For 10 crystals of space group P-4m2, the elastic constant C13 and elastic constant C33 were calculated with SevenNet-l3i5, using SevenNet 0.13.0. The values are collected below.

| crystal | C13 (GPa) | C33 (GPa) |
|---|---|---|
| Nb4Ni3P8 | 181 | 281 |
| MnCoNi3Pt3 | 180 | 260 |
| Co3Ni3Cu2 | 170 | 253 |
| NiPt2IrGe2 | 158 | 277 |
| NiPd2SiGe2 | 141 | 161 |
| Mg3Ni8Pd | 110 | 196 |
| TiNbO4 | 70 | 190 |
| Y2O3 | 59 | 203 |
| AlInSbP | 39 | 74 |
| Li2VSe2 | 23 | 47 |

Crystals with a higher elastic constant C33 mostly have a higher elastic constant C13 as well, though not in every case. This does not hold for Y2O3 against NiPd2SiGe2. With 203 GPa its elastic constant C33 is higher than the 161 GPa of NiPd2SiGe2, but its elastic constant C13 is lower: 59 GPa compared with 141 GPa.